Values of elastic constants C33 in crystals that contain mercury

What follows is a table of elastic constants C33 for 8 crystals that contain mercury, computed with r2SCAN+D3(BJ) in VASP. Only the mean atomic mass is not a calculated value here. It is taken from the formula of each crystal.

```
crystal          C33 (GPa)  mean atomic mass (u)
HgCdTe2 (P-4m2)         53                142.05
HgCdSe2 (P-4m2)         62                117.74
Hg2SeS (P-4m2)          66                128.05
CdHgS2 (P-4m2)          72                 94.28
HgCl (I4/mmm)           82                118.02
HgBr (I4/mmm)           96                140.25
HgI (I4/mmm)           111                163.75
HgF (I4/mmm)           218                109.79
```

The elastic constant C33 is highest for HgF (218 GPa) and lowest for HgCdTe2 (53 GPa). I could not find any clear connection between the mean atomic mass and the elastic constant C33 in these crystals. Averaged over the 3 crystals that contain cadmium, the elastic constant C33 is 62 GPa. For the remaining crystals the mean is 115 GPa.